**Crystals that contain calcium, maximum atomic spin moment, density of states near the Fermi level and degree of spin polarisation near the Fermi level from calculation**

The table lists the maximum atomic spin moment, density of states near the Fermi level and degree of spin polarisation near the Fermi level of 9 crystals that contain calcium, calculated with LAK in VASP 6.6.1. Crystal structures were relaxed beforehand with PBEsol. The mean atomic masses listed are formula-based values, not calculation results.

| crystal | structure | max. spin moment of an atom (μB) | DOS within 0.2 eV of the Fermi level (states/eV per atom) | mean atomic mass (u) | degree of spin polarisation (%) |
|---|---|---|---|---|---|
| CaCoO3 | cubic perovskite | 2.2 | 0.54 | 29.40 | 69.80 |
| CaCrMoO6 | P312 | 2.1 | 0.43 | 31.56 | 100.00 |
| CaY2CrO6 | R-3 | 2.1 | 0.52 | 36.59 | 100.00 |
| SrCaRu2O6 | I-42m | 1.4 | 0.26 | 42.58 | 99.40 |
| SrCaScIrO6 | F-43m | 1.2 | 0.25 | 46.09 | 99.95 |
| CaLa2CrO6 | R-3 | 2.1 | 0.51 | 46.59 | 100.00 |
| CaMnFeAs2 | I-4m2 | 3.3 | 0.48 | 60.14 | 1.74 |
| CaMnSn | P4/nmm | 4.0 | 0.56 | 71.24 | 39.48 |
| CaMnFeBi2 | I-4m2 | 3.7 | 0.69 | 113.76 | 52.73 |

Crystals that contain oxygen (6 in total) show a mean degree of spin polarisation near the Fermi level of 94.86 %, compared with 31.32 % for the others. Crystals with a higher degree of spin polarisation near the Fermi level tend to have a smaller maximum atomic spin moment. CaCrMoO6 deviates from this trend: its degree of spin polarisation near the Fermi level (100.00 %) exceeds that of SrCaRu2O6 (99.40 %), yet its maximum atomic spin moment (2.1 μB) is larger than that of SrCaRu2O6 (1.4 μB).